Below are 8 films with (100) faces with their density of states near the Fermi level and work function. Each value was computed in the unnamed plane-wave code at the r2SCAN+SOC level. Geometry relaxation was done separately, using r2SCAN.

```
crystal        crystal structure    film  DOS within 0.2 eV of the Fermi level (states/eV per atom)  work function (eV)
VWN2(100)                   Imm2   5.6 Å                                                       0.65                 4.6
Rh2Ru5(100)                 C2/m   4.4 Å                                                       1.48                 4.7
Ta8Pt(100)                I4/mmm   9.6 Å                                                       1.04                 3.9
BaPt4Si4(100)               I4/m  12.7 Å                                                       0.34                 4.2
BaIrGe(100)               P4/nmm   6.3 Å                                                       0.47                 2.4
Nb8Au(100)                I4/mmm   9.7 Å                                                       1.20                 3.8
WSiGe(100)                  I4mm   8.1 Å                                                       0.52                 5.0
WMo(100)                    C2/m  13.3 Å                                                       0.60                 4.7
```

In this set, the work function does not follow the density of states near the Fermi level. The work function spans from 2.4 eV for BaIrGe(100) to 5.0 eV for WSiGe(100). Group 1: the 3 crystals that contain tungsten, mean work function 4.8 eV. Group 2: all others, mean work function 3.8 eV.